**The Fermi velocity, density of states near the Fermi level and mean nearest-neighbour distance of crystals of the Cu3Au type that contain zinc**

Here are 9 crystals of the Cu3Au type that contain zinc with their Fermi velocity, density of states near the Fermi level and mean nearest-neighbour distance. Every value comes from an r2SCAN+rVV10 calculation run in VASP 6.6.1.

| crystal | mean Fermi velocity (×10⁵ m/s) | DOS within 0.2 eV of the Fermi level (states/eV per atom) | mean nearest-neighbour distance (Å) |
|---|---|---|---|
| ZnNi3 | 3.40 | 0.695 | 2.492 |
| TiZn3 | 3.78 | 0.739 | 2.735 |
| TaZn3 | 6.27 | 0.293 | 2.742 |
| NbZn3 | 5.80 | 0.324 | 2.750 |
| HfZn3 | 5.08 | 0.573 | 2.814 |
| ZrZn3 | 4.56 | 0.612 | 2.844 |
| ZnAu3 | 10.58 | 0.300 | 2.859 |
| ZnGa3 | 16.82 | 0.281 | 2.860 |
| Zn3Sb | 12.71 | 0.306 | 2.944 |

There is a clear tendency here for a higher Fermi velocity to come with a larger mean nearest-neighbour distance. Not every crystal fits. TaZn3 has a Fermi velocity of 6.27 ×10⁵ m/s and ZrZn3 one of 4.56 ×10⁵ m/s, so the Fermi velocity of TaZn3 is higher. Yet the mean nearest-neighbour distance of TaZn3 is smaller: 2.742 Å against 2.844 Å. Moving one element down its group gives TiZn3 2.735 Å, ZrZn3 2.844 Å, HfZn3 2.814 Å. The mean nearest-neighbour distance neither rises nor falls all the way.